I ran LDA calculations in SIESTA for 10 crystals of space group Imm2 that contain tin, and the table below gives the mean nearest-neighbour distance, formation energy and density that came out of them. The mean atomic mass is listed only for reference, since it follows from the formula rather than from the calculations.

\begin{tabular}{lrrrr}
\hline
crystal & mean nearest-neighbour distance (Å) & formation energy (eV/atom) & mean atomic mass (u) & density (g/cm³) \\
\hline
GeSn & 2.6076 & 0.059 & 95.7 & 5.601 \\
CuAuSn2 & 2.6160 & -0.076 & 124.5 & 10.398 \\
Si4GeSnC4 & 1.9735 & 0.084 & 35.2 & 4.597 \\
CoAuSn2 & 2.5827 & -0.069 & 123.3 & 10.936 \\
Si4Ge2SnC3 & 2.0233 & 0.246 & 41.2 & 4.358 \\
VMoSn2O8 & 1.9695 & -2.148 & 42.7 & 6.290 \\
Ge9Sn & 2.4734 & 0.017 & 77.2 & 5.363 \\
Nb2WSnSe8 & 2.5829 & -0.520 & 93.3 & 7.018 \\
Si2GeSnC2 & 2.0382 & 0.218 & 45.3 & 5.141 \\
GeSn4C & 2.4803 & 0.616 & 93.2 & 6.071 \\
\hline
\end{tabular}

The density tends to move opposite to the formation energy, in the sense that crystals whose formation energy is higher mostly have a lower density. An example that does not follow the pattern is CoAuSn2, whose formation energy of -0.069 eV/atom exceeds the -2.148 eV/atom of VMoSn2O8, while the density of CoAuSn2 (10.936 g/cm³) is higher than that of VMoSn2O8 (6.290 g/cm³). The formation energy ranges from -2.148 eV/atom for VMoSn2O8 up to 0.616 eV/atom for GeSn4C.